The table below collects the calculated Fermi velocity and mean nearest-neighbour distance of 15 elemental crystals, obtained with MS2 in VASP 6.6.1.

```
crystal      mean Fermi velocity (×10⁵ m/s)  mean nearest-neighbour distance (Å)
Li (hcp)                                7.8                                 3.03
Pd (fcc)                                3.1                                 2.74
Zr (fcc)                                4.9                                 3.19
Mg (bcc)                               11.4                                 3.08
Cu (fcc)                               11.1                                 2.51
Au (I4/mmm)                            13.9                                 2.83
Zr (hcp)                                3.6                                 3.17
Pd (hcp)                                2.9                                 2.71
Ti (fcc)                                3.4                                 2.90
Hf (hcp)                                3.9                                 3.09
La (fcc)                                4.4                                 3.68
Al (fcc)                               15.1                                 2.84
Pt (Cmcm)                               4.4                                 2.70
Ni (fcc)                                3.6                                 2.45
Mo (hcp)                                5.4                                 2.74
```

Here the mean nearest-neighbour distance and the Fermi velocity appear to vary independently of each other. With 3.68 Å, La has the largest mean nearest-neighbour distance in the table, and Ni has the smallest, at 2.45 Å.